This table reports calculated maximum atomic spin moment and maximum shift of a host atom for 9 point defects in crystals that contain nitrogen. All values come from PBEsol calculations performed in VASP 6.6.1.

| crystal | crystal structure | defect | max. spin moment of an atom (μB) | max. shift of a host atom (Å) |
|---|---|---|---|---|
| ZnSiN2 | P3m1 | N vacancy (next to 1 Si), −0.75% biaxial strain in the (0001) plane, cell of 35 atoms | 0.14 | 0.27 |
| AlBN2 | P3m1 | H interstitial, −1% biaxial strain in the (0001) plane, cell of 37 atoms | 0.27 | 0.50 |
| B2PN | R3m | P vacancy, cell of 51 atoms | 0.34 | 0.43 |
| BeSiN2 | I-42d | N interstitial, cell of 33 atoms | 0.46 | 0.83 |
| BN | wurtzite | N interstitial, cell of 37 atoms | 0.38 | 0.61 |
| GaAlN2 | C222 | N interstitial, −1.5% biaxial strain in the (110) plane, cell of 33 atoms | 0.28 | 0.66 |
| ScAlIn2N4 | C2/m | N interstitial, cell of 33 atoms | 0.24 | 0.68 |
| Al2GaB3N6 | Cm | N vacancy (next to 2 Al and 2 B), cell of 35 atoms | 0.18 | 0.29 |
| Ge3N4 | I-43d | N vacancy, cell of 27 atoms | 0.11 | 0.13 |

- The N interstitial in BeSiN2 shows the largest maximum shift of a host atom in the set, 0.83 Å, while the smallest maximum shift of a host atom, 0.13 Å, is found for the N vacancy in Ge3N4.
- For most pairs of crystals in the table, the one with the larger maximum atomic spin moment also has the larger maximum shift of a host atom.
- An exception is the P vacancy in B2PN. Its maximum atomic spin moment (0.34 μB) is larger than that of the N interstitial in ScAlIn2N4 (0.24 μB), yet its maximum shift of a host atom, 0.43 Å, is smaller than the 0.68 Å of the N interstitial in ScAlIn2N4.